**Iridium-doped crystals: change in volume per atom, density of states near the Fermi level and substitution energy**

The following table holds calculated values. It gives the change in volume per atom, density of states near the Fermi level and substitution energy for 8 iridium-doped crystals. The calculations used r2SCAN in the unnamed plane-wave code.

```
crystal    crystal structure                      defect  change in volume (%)  DOS within 0.4 eV of the Fermi level (states/eV per atom)  substitution energy (eV)
TiPt3             Cu3Au type  Ir-doped, cell of 32 atoms                  −0.3                                                       0.56                     0.041
Cu3Pt             Cu3Au type  Ir-doped, cell of 32 atoms                  −0.3                                                       0.45                     1.208
AlPt                   P2_13  Ir-doped, cell of 32 atoms                  −0.2                                                       0.28                     0.686
Os                       hcp  Ir-doped, cell of 36 atoms                   0.0                                                       0.56                    −0.059
LaCd2Ru2B             P4/mmm  Ir-doped, cell of 24 atoms                   0.0                                                       0.58                    −0.810
Rh                       fcc  Ir-doped, cell of 27 atoms                   0.1                                                       1.34                    −0.097
Ru                       hcp  Ir-doped, cell of 36 atoms                   0.1                                                       0.76                    −0.241
Co                       hcp  Ir-doped, cell of 36 atoms                   1.4                                                       0.83                    −0.030
```

- No crystal in the table has a substitution energy above that of Ir-doped Cu3Pt, which is 1.208 eV. None has a substitution energy below that of Ir-doped LaCd2Ru2B, which is −0.810 eV.
- In most cases, the crystal with the higher density of states near the Fermi level has the lower substitution energy.
- Ir-doped Rh and Ir-doped LaCd2Ru2B form an exception. Ir-doped Rh has the higher density of states near the Fermi level of the two, with 1.34 states/eV per atom against 0.58 states/eV per atom. Its substitution energy, however, is higher, with −0.097 eV against −0.810 eV.
- Consider the 3 crystals that contain platinum. Their substitution energy has a mean of 0.645 eV. The other crystals have a mean substitution energy of −0.247 eV.

The defects are neutral. Their energies are for atoms exchanged with the pure elements.